Listed below are the work function, net spin moment per atom and surface energy of 10 films that contain silver. All values were calculated with PBEsol in VASP.

| crystal | crystal structure | film | work function (eV) | net moment per atom (μB) | surface energy (J/m²) |
|---|---|---|---|---|---|
| LaCoAgGe2(100) | I-4m2 | 4.2 Å | 3.9 | 0.000 | 1.165 |
| Ni2Ag3(100) | C2/m | 7.6 Å | 4.6 | 0.058 | 1.441 |
| CeAgSb2(100) | P4/nmm | 8.7 Å | 4.0 | 0.138 | 1.093 |
| CoAg2Sn(110) | F-43m | 4.5 Å | 4.4 | 0.263 | 0.913 |
| Ba2CoAg2Se2O2(100) | I4/mmm | 6.0 Å | 3.6 | 0.284 | 0.832 |
| CoCu2Ag(11-20) | P-6m2 | 5.2 Å | 4.4 | 0.403 | 1.565 |
| CrAgS2(11-20) | R3m | 3.5 Å | 4.8 | 0.750 | 0.527 |
| CoAg(11-20) | R-3m | 5.3 Å | 4.4 | 0.888 | 1.439 |
| Co3Ag(100) | Pmmn | 6.2 Å | 5.0 | 1.315 | 1.887 |
| GdAg(110) | CsCl type | 7.7 Å | 3.2 | 3.628 | 1.030 |

GdAg(110) has the largest net spin moment per atom in the table (3.628 μB), and LaCoAgGe2(100) has the smallest net spin moment per atom (0.000 μB). In this set, the work function does not follow the net spin moment per atom in any clear way.